Calculated elastic constant C12, Poisson's ratio and transverse speed of sound are given for 10 crystals that contain zirconium. The calculations used MACE-MPA-0 and were run in MACE.

```
crystal         structure  C12 (GPa)  Poisson's ratio  transverse speed of sound (km/s)
ZrHf2TiC2N2        P4/mmm        171           0.2194                              4.41
ZrTiO4               R-3m        161           0.3409                              3.96
ZrMoSi              P-62m        152           0.2950                              3.65
Zr2Hf3O10          I4/mmm        270           0.3233                              3.32
ZrTiPb2O6          P4/mmm        123           0.2949                              3.17
ZrCoP        half-Heusler        147           0.3564                              3.06
ZrRuN2             P4/mmm        240           0.3824                              2.93
ZrCoF6              Fm-3m         41           0.3549                              2.86
ZrTa2SiC2           P-3m1        133           0.3294                              2.75
Zr2TaAlW4          P4/mmm        145           0.3950                              1.77
```

A higher transverse speed of sound mostly goes with a lower Poisson's ratio in this set. A counterexample is ZrTiO4 against ZrTiPb2O6: its transverse speed of sound is higher (3.96 km/s against 3.17 km/s), but its Poisson's ratio of 0.3409 is higher than the 0.2949 of ZrTiPb2O6. Splitting the table by whether the crystals contain titanium gives mean transverse speeds of sound of 3.85 km/s for those 3 crystals and 2.91 km/s for the others. Whether each of these crystals can be synthesised is not shown by calculations of this kind, and some are known only on paper.